Comparing volume per atom and minimum direct gap across crystals that contain rubidium

For this part of the report we calculated the volume per atom and minimum direct gap of 13 crystals that contain rubidium using rSCAN in VASP, and the results are collected in the table.

\begin{tabular}{lrrr}
\hline
crystal & structure & volume per atom (Å³) & minimum direct gap (eV) \\
\hline
Rb2NbVO6 & Fm-3m & 12.425 & 0.817 \\
Rb2NaInF6 & Fm-3m & 16.040 & 6.444 \\
RbSr2AsI2 & P-6m2 & 39.729 & 1.151 \\
Rb2InAgF6 & Fm-3m & 17.609 & 2.208 \\
RbCdBr3 & P6\_3mc & 33.956 & 3.387 \\
Rb2NbSbO6 & Fm-3m & 13.156 & 2.512 \\
Rb2PdC2 & P-3m1 & 26.454 & 1.687 \\
RbBiTe2 & R-3m & 39.306 & 1.539 \\
RbO & Immm & 21.997 & 2.349 \\
Rb2CO3 & P6\_3/mcm & 17.056 & 4.493 \\
Rb2NbBiO6 & Fm-3m & 14.189 & 0.481 \\
Rb2TaNbO6 & Fm-3m & 13.294 & 2.048 \\
RbTaN2 & R-3m & 14.569 & 2.088 \\
\hline
\end{tabular}

The largest volume per atom we found belongs to RbSr2AsI2, at 39.729 Å³. The smallest belongs to Rb2NbVO6, at 12.425 Å³. In this table we could not see any clear relation between the volume per atom and the minimum direct gap.